### Crystals that contain gold, minimum optical phonon frequency and elastic constant C11

Calculated minimum optical phonon frequency and elastic constant C11 for 9 crystals that contain gold (WC, SIESTA).

| crystal | min. optical phonon at Γ (cm⁻¹) | C11 (GPa) |
|---|---|---|
| Ag3Au (Cu3Au type) | 112.9 | 152.6 |
| MgAuF3 (cubic perovskite) | 89.7 | 155.9 |
| Fe3Au (Cu3Au type) | 148.6 | 216.5 |
| FeAu3 (Cu3Au type) | 91.5 | 180.2 |
| NaAuCl2 (P4/mmm) | 38.1 | 58.9 |
| NiAu3 (Cu3Au type) | 101.6 | 213.8 |
| AgAu3 (Cu3Au type) | 108.8 | 205.9 |
| Zn3Au (P-6m2) | 63.5 | 170.3 |
| BaAu2Se2 (I4/mmm) | -31.6 | 99.2 |

On the whole, crystals with a higher elastic constant C11 also have a higher minimum optical phonon frequency, though not without exception. Compare FeAu3 with Ag3Au: FeAu3 has the higher elastic constant C11 (180.2 GPa against 152.6 GPa) but the lower minimum optical phonon frequency (91.5 cm⁻¹ against 112.9 cm⁻¹). Range of elastic constant C11: from 58.9 GPa for NaAuCl2 up to 216.5 GPa for Fe3Au. Negative values in the phonon table stand for imaginary frequencies. These show that the structure is not stable in this form.